We ran LDA calculations in GPAW for 10 crystals of space group I-4m2, and the table gives their elastic constant C33, lattice parameter a and elastic constant C44.

\begin{tabular}{lrrr}
\hline
crystal & C33 (GPa) & a (Å) & C44 (GPa) \\
\hline
Be2CdS3 & 145.53 & 3.5530 & 50 \\
Al2BAs2P & 175.24 & 3.6886 & 67 \\
Sc2SeO2 & 198.45 & 3.7073 & 15 \\
Zn2CdS3 & 108.09 & 3.8249 & 40 \\
ScTaO4 & 200.97 & 3.8860 & 32 \\
Mg2CdS3 & 73.84 & 4.0041 & 28 \\
Si2Ge3Sn & 122.37 & 4.0187 & 58 \\
GaIn2SbAs2 & 83.83 & 4.2633 & 36 \\
In3SbAs2 & 77.98 & 4.3708 & 34 \\
ZnHg2Te3 & 63.92 & 4.4386 & 25 \\
\hline
\end{tabular}

The lattice parameter a and the elastic constant C33 tend to move in opposite directions: a larger lattice parameter a usually comes with a lower elastic constant C33. Compare ScTaO4 with Be2CdS3. With 3.8860 Å, ScTaO4 has a larger lattice parameter a than Be2CdS3 (3.5530 Å), and still its elastic constant C33 of 200.97 GPa is higher than that of Be2CdS3, which is 145.53 GPa. Of all entries, ScTaO4 has the highest elastic constant C33 (200.97 GPa) and ZnHg2Te3 the lowest elastic constant C33 (63.92 GPa).